For 13 crystals of space group Amm2, the table gives the density and volume per atom as we calculate them with PBEsol, using VASP 6.6.1. We take the mean atomic mass from the formula, not from the calculations.

| crystal | mean atomic mass (u) | density (g/cm³) | volume per atom (Å³) |
|---|---|---|---|
| Al2O3 | 20 | 2.94 | 11.5 |
| InSbH6 | 30 | 4.68 | 10.8 |
| Si7Ge | 34 | 2.75 | 20.4 |
| YNiC2 | 43 | 6.04 | 11.8 |
| BaTiO3 | 47 | 6.04 | 12.8 |
| BeCd2O3 | 47 | 6.82 | 11.4 |
| LaNiC2 | 55 | 6.83 | 13.5 |
| LuNiC2 | 64 | 9.54 | 11.2 |
| PbZrO3 | 69 | 7.96 | 14.5 |
| Ge7Sn | 78 | 5.36 | 24.3 |
| RbBr | 83 | 3.91 | 35.1 |
| AlGa3Sb4 | 90 | 5.23 | 28.7 |
| MgCd3Te4 | 109 | 5.33 | 34.0 |

InSbH6 gives the smallest volume per atom we find in this table, 10.8 Å³, while RbBr gives the largest volume per atom, 35.1 Å³. We see volume per atom and mean atomic mass move together in most rows: a crystal with a larger volume per atom usually has a higher mean atomic mass. The tendency does not hold for Si7Ge and LuNiC2. Although Si7Ge has the larger volume per atom of the two, 20.4 Å³ against 11.2 Å³, its mean atomic mass of 34 u is lower than the 64 u of LuNiC2. For the remaining crystals the mean volume per atom is 21.1 Å³, while for the 4 that contain oxygen it is 12.6 Å³.